Crystals of space group Fm-3m: density and mean nearest-neighbour distance

The density and mean nearest-neighbour distance in the following table were computed in the unnamed code with r2SCAN, for 9 crystals of space group Fm-3m.

```
crystal,density (g/cm³),mean nearest-neighbour distance (Å)
V3W,10.07,2.6221
Ta3W,17.36,2.8260
Ba2NiMoO6,6.69,2.1290
Cs2YAgBr6,4.38,3.0299
Cs2CuBiCl6,4.32,2.7765
TiZn3,7.04,2.6535
Nb3W,11.07,2.8244
Ca2ScRuO6,4.36,2.1027
K3MoCl6,2.31,2.7577
```

Of all the crystals here, Cs2YAgBr6 has the largest mean nearest-neighbour distance (3.0299 Å), while Ca2ScRuO6 has the smallest (2.1027 Å). Comparing the mean nearest-neighbour distance with the density, there is no clear relation between them for this set of crystals. The mean nearest-neighbour distance rises steadily along the series V3W 2.6221 Å, Nb3W 2.8244 Å, Ta3W 2.8260 Å, in which one element descends its group of the periodic table.